Listed here are 11 crystals with the fluorite structure with their band gaps, as calculated with PBE in Elk. The column of mean atomic mass needs no calculation, since the formula fixes it.

```
crystal,band gap (eV),mean atomic mass (u)
NiSi2,0.00,38
RuSi2,0.00,52
TiSi2,0.00,35
BaBr2,4.55,99
HfO2,3.78,70
BaF2,6.68,58
NiW2,0.00,142
SrF2,6.78,42
CaF2,7.12,26
CoSi2,0.00,38
MgF2,6.22,21
```

The band gap changes direction along the series MgF2 6.22 eV, CaF2 7.12 eV, SrF2 6.78 eV, BaF2 6.68 eV, in which only one element moves down its group. Knowing the mean atomic mass of a crystal in this table tells little about its band gap.

With PBE, I expect band gaps that are usually smaller than the measured values.